# Crystals of space group P4/mmm: calculated elastic constant C13 and bulk modulus

Calculations with MACE-MPA-0 in MACE have given us the elastic constant C13 and bulk modulus of 11 crystals of space group P4/mmm, which are set out in the table below.

| crystal | C13 (GPa) | bulk modulus (GPa) |
|---|---|---|
| InAgPt2 | 125.58 | 146.71 |
| Eu2TiSnO6 | 96.59 | 163.55 |
| Mg3Mn2Ni | 55.36 | 62.13 |
| Al2Co9Ge | 159.64 | 169.78 |
| FePt | 162.50 | 207.71 |
| NiPdSi4 | 121.70 | 138.82 |
| CoRuSi4 | 161.06 | 165.71 |
| Al2CuAg | 82.84 | 98.02 |
| Ga2TeS | 30.75 | 55.25 |
| Cs2AlAuI6 | 10.15 | 18.48 |
| CdCuO2 | 72.12 | 143.56 |

The bulk modulus ranges from 18.48 GPa for Cs2AlAuI6 up to 207.71 GPa for FePt. On the whole, crystals with a higher bulk modulus also tend to have a higher elastic constant C13, although the trend is not without exceptions. This tendency does not hold everywhere. Eu2TiSnO6 has a higher bulk modulus than InAgPt2 (163.55 GPa against 146.71 GPa), yet its elastic constant C13 of 96.59 GPa is lower than the 125.58 GPa of InAgPt2. The elastic constant C13 of Eu2TiSnO6 and of CoRuSi4 differs clearly (96.59 GPa and 161.06 GPa) even though their bulk modulus is nearly identical (163.55 GPa and 165.71 GPa).